For 7 point defects in crystals that contain aluminium, defect formation energy and maximum shift of a host atom were calculated with MACE-MPA-0 using MACE and are tabulated below.

```
crystal    crystal structure                                            defect  defect formation energy (eV)  max. shift of a host atom (Å)
AlIr               CsCl type                      Ir vacancy, cell of 31 atoms                          1.65                           0.09
Al2AsP                  P3m1  P-on-Al antisite (site 3 of 6), cell of 48 atoms                          1.95                           0.11
AlAs             zinc blende                 Al interstitial, cell of 33 atoms                          2.88                           0.11
Lu2AlGaB8               Amm2               Ga-on-Lu antisite, cell of 24 atoms                          4.72                           0.26
Al8As5P3                  Cm        Al vacancy (site 1 of 8), cell of 31 atoms                          3.72                           0.32
Al2SbAs                P-4m2                      As vacancy, cell of 31 atoms                          3.22                           0.50
AlGa5N6                 P31m                 Al interstitial, cell of 37 atoms                          4.85                           1.15
```

The Al interstitial in AlGa5N6 has the largest maximum shift of a host atom (1.15 Å), the Ir vacancy in AlIr the smallest maximum shift of a host atom (0.09 Å). Defect formation energy and maximum shift of a host atom tend to rise together. The trend does not hold for the Ga-on-Lu antisite in Lu2AlGaB8 and the As vacancy in Al2SbAs. The Ga-on-Lu antisite in Lu2AlGaB8 has the higher defect formation energy, 4.72 eV against 3.22 eV, but its maximum shift of a host atom is smaller, 0.26 Å against 0.50 Å.